### Table of band gaps for crystals of space group Pmm2

GPAW 26.7.0 was used to calculate the band gaps of 14 crystals of space group Pmm2 with rSCAN, and the results were entered in the table. Before these calculations, all structures had been relaxed using PBEsol. The mean atomic mass listed for each crystal followed from its formula and was not computed.

```json
[
  {"crystal": "Ca2TiSnO6", "band gap (eV)": 3.4, "mean atomic mass (u)": 34.27},
  {"crystal": "Ti3NbSi8", "band gap (eV)": 0.0, "mean atomic mass (u)": 38.43},
  {"crystal": "Sc2GaInN4", "band gap (eV)": 2.0, "mean atomic mass (u)": 41.31},
  {"crystal": "Ti2V2Si3Ge", "band gap (eV)": 0.0, "mean atomic mass (u)": 44.31},
  {"crystal": "SiGe2C", "band gap (eV)": 0.0, "mean atomic mass (u)": 46.34},
  {"crystal": "SrZrTiPbO6", "band gap (eV)": 2.7, "mean atomic mass (u)": 52.99},
  {"crystal": "Ba2TiSnO6", "band gap (eV)": 2.8, "mean atomic mass (u)": 53.72},
  {"crystal": "Al4BiSbP2", "band gap (eV)": 0.5, "mean atomic mass (u)": 62.58},
  {"crystal": "GaInAsN", "band gap (eV)": 0.0, "mean atomic mass (u)": 68.37},
  {"crystal": "SrCaPI", "band gap (eV)": 1.1, "mean atomic mass (u)": 71.39},
  {"crystal": "SiGe2Sn", "band gap (eV)": 0.0, "mean atomic mass (u)": 73.01},
  {"crystal": "AlInSbP", "band gap (eV)": 0.6, "mean atomic mass (u)": 73.63},
  {"crystal": "AlInSbAs", "band gap (eV)": 0.6, "mean atomic mass (u)": 84.62},
  {"crystal": "Cd4TeSe2S", "band gap (eV)": 0.9, "mean atomic mass (u)": 95.91}
]
```

For the 3 crystals that contain oxygen, the mean band gap came to 3.0 eV. The remaining crystals averaged 0.5 eV. Sorting the crystals by band gap left their values of mean atomic mass without any clear pattern.